# Results for crystals that contain antimony: volume per atom, bulk modulus and band gap

The table lists the volume per atom, bulk modulus and band gap of 9 crystals that contain antimony, as calculated with revPBE+D3(BJ) in CP2K 2026.2. With revPBE+D3(BJ), calculated band gaps are generally smaller than the measured ones.

| crystal | structure | volume per atom (Å³) | bulk modulus (GPa) | band gap (eV) |
|---|---|---|---|---|
| CuAuSb2 | P-3m1 | 20.749 | 103.2 | 0.00 |
| In2SbP | R3m | 29.915 | 51.6 | 0.00 |
| B3SbP2 | Imm2 | 12.976 | 149.1 | 0.63 |
| InSb | wurtzite | 34.803 | 43.7 | 0.00 |
| B3SbAs2 | Imm2 | 14.645 | 126.7 | 0.90 |
| AlIn2Sb3 | P3m1 | 32.451 | 47.7 | 0.28 |
| AlSb | wurtzite | 28.471 | 58.0 | 1.14 |
| AlSb | rock salt | 22.410 | 72.7 | 0.00 |
| InAlSb2 | P-4m2 | 31.331 | 50.1 | 0.69 |

Among these crystals, the bulk modulus of B3SbP2 is the highest, at 149.1 GPa. That of InSb is the lowest, at 43.7 GPa. If the crystals are arranged by increasing bulk modulus, they are at the same time arranged by decreasing volume per atom, with no exception. The mean bulk modulus is 48.3 GPa for the 4 crystals that contain indium and 101.9 GPa for the others.